We use UPET to calculate, with PET-MAD-S 1.6, the mean nearest-neighbour distance, elastic constant C13, transverse speed of sound and elastic constant C12 of 11 crystals of space group P-4m2. The table collects the results.

| crystal | mean nearest-neighbour distance (Å) | C13 (GPa) | transverse speed of sound (km/s) | C12 (GPa) |
|---|---|---|---|---|
| ZnCdTe2 | 2.705 | 35 | 1.8 | 20.41 |
| Sr2CdSe2F2 | 2.567 | 37 | 2.4 | 20.60 |
| Hg4Te3S | 2.756 | 37 | 1.2 | 23.64 |
| GaInBiAs | 2.634 | 36 | 1.9 | 24.75 |
| AlGa3P4 | 2.362 | 57 | 3.6 | 25.95 |
| ZnPbP2 | 2.445 | 50 | 2.4 | 29.48 |
| Zr2AlSb3 | 2.918 | 51 | 2.7 | 63.20 |
| Al2PN | 2.093 | 112 | 4.9 | 63.22 |
| YAlN2 | 2.029 | 135 | 3.1 | 79.77 |
| TiVC2 | 1.977 | 158 | 4.3 | 128.76 |
| TaW7 | 2.612 | 122 | 2.5 | 130.23 |

Of all entries, Zr2AlSb3 shows the largest mean nearest-neighbour distance (2.918 Å), while TiVC2 shows the smallest mean nearest-neighbour distance (1.977 Å). The transverse speed of sound and the mean nearest-neighbour distance mostly move in opposite directions in this table. The tendency fails for Zr2AlSb3 against GaInBiAs: the transverse speed of sound of Zr2AlSb3 is higher (2.7 km/s versus 1.9 km/s), and still its mean nearest-neighbour distance is larger (2.918 Å versus 2.634 Å).